Calculated minimum direct gaps of crystals of three elements

The following values are calculated, not measured: minimum direct gaps for 18 crystals of three elements, obtained with revPBE in FLEUR. Before these calculations, the structures were relaxed with a different method, PBE. The mean atomic mass follows from the formula alone and was not calculated.

| crystal | mean atomic mass (u) | minimum direct gap (eV) |
|---|---|---|
| GaAlN2 (R3m) | 31.2 | 2.56 |
| Cs2TeI6 (Fm-3m) | 128.3 | 1.79 |
| Sc5Al3N8 (P2/m) | 26.1 | 0.54 |
| TiPtSi (half-Heusler) | 90.3 | 1.77 |
| PbTiO3 (P4mm) | 60.6 | 2.95 |
| K8SeS3 (Pm-3m) | 40.7 | 2.47 |
| Cd2HgTe3 (Imm2) | 134.7 | 0.16 |
| BaTiO3 (cubic perovskite) | 46.6 | 1.91 |
| SnSeS (R3m) | 76.6 | 0.79 |
| Pb2SeS (R-3m) | 131.4 | 0.53 |
| ZnCd2S3 (I-4m2) | 64.4 | 1.38 |
| ScAlO3 (I4/mcm) | 24.0 | 2.83 |
| Cs2PtI6 (Fm-3m) | 135.8 | 0.73 |
| ZnCdTe2 (R3m) | 108.2 | 0.73 |
| BaTiO3 (R3m) | 46.6 | 3.08 |
| Cs2SnI6 (Fm-3m) | 127.3 | 0.35 |
| SiGe3O8 (P2/m) | 31.2 | 1.93 |
| HfSeS (R3m) | 96.5 | 0.39 |

As a rule, though not without exceptions, a higher mean atomic mass goes together with a smaller minimum direct gap in this table. Compare Cs2TeI6 with Sc5Al3N8. The mean atomic mass is 128.3 u for Cs2TeI6 and 26.1 u for Sc5Al3N8, so it is higher for Cs2TeI6, yet the minimum direct gap of Cs2TeI6, 1.79 eV, is larger than the 0.54 eV of Sc5Al3N8. Cd2HgTe3 shows the smallest minimum direct gap (0.16 eV), and BaTiO3 (R3m) the largest (3.08 eV). Although the mean atomic mass is almost identical for Cs2TeI6 (128.3 u) and Cs2SnI6 (127.3 u), the minimum direct gap differs markedly: 1.79 eV against 0.35 eV. Averaged over the 5 crystals that contain oxygen, the minimum direct gap is 2.54 eV. For the rest of the table the mean is 1.09 eV.